Below are maximum shift of a host atom and density of states near the Fermi level of 13 point defects in crystals that contain aluminium. All values were calculated with PBE in the unnamed plane-wave code.

| crystal | crystal structure | defect | max. shift of a host atom (Å) | DOS within 0.4 eV of the Fermi level (states/eV per atom) |
|---|---|---|---|---|
| AlIn2SbP2 | I4mm | Sb-on-P antisite (next to 5 In), cell of 30 atoms | 1.765 | 0.308 |
| AlGaAsN | P3m1 | N vacancy, cell of 35 atoms | 0.875 | 0.202 |
| TiNbAl2Ru4 | R-3m | B interstitial, cell of 33 atoms | 0.482 | 0.226 |
| AlIn5Sb4N2 | Pm | Cu interstitial, cell of 25 atoms | 0.318 | 0.219 |
| Al2AsP | R-3m | Al-on-P antisite, cell of 52 atoms | 0.279 | 0.298 |
| Li3Al2Pd3 | Pmm2 | Al vacancy (site 1 of 2), cell of 31 atoms | 0.273 | 0.378 |
| AlIn6 | C2/m | Al vacancy, cell of 34 atoms | 0.226 | 0.466 |
| Al2Ir | P4/mmm | H interstitial, cell of 25 atoms | 0.172 | 0.279 |
| Al5Mo | R-3c | Al vacancy (next to 9 Al and 3 Mo), cell of 35 atoms | 0.139 | 0.219 |
| TiTaAl4 | Amm2 | Al vacancy (site 2 of 4), cell of 35 atoms | 0.110 | 0.454 |
| Nb2AlC | P6_3/mmc | Al vacancy, cell of 31 atoms | 0.074 | 0.471 |
| AlNi | R-3m | Al vacancy, +1.6% biaxial strain in the (0001) plane, cell of 31 atoms | 0.061 | 0.556 |
| Al2Mo | P4/mmm | Al vacancy, +0.75% biaxial strain in the (001) plane, cell of 47 atoms | 0.032 | 0.516 |

The largest maximum shift of a host atom belongs to the Sb-on-P antisite in AlIn2SbP2 (1.765 Å), the smallest maximum shift of a host atom to the Al vacancy in Al2Mo (0.032 Å). On the whole, maximum shift of a host atom runs against density of states near the Fermi level: the higher the density of states near the Fermi level, the smaller the maximum shift of a host atom, with exceptions. The Sb-on-P antisite in AlIn2SbP2 and the Al vacancy in Al5Mo go against this: the Sb-on-P antisite in AlIn2SbP2 has the higher density of states near the Fermi level (0.308 states/eV per atom against 0.219 states/eV per atom) but the larger maximum shift of a host atom (1.765 Å against 0.139 Å).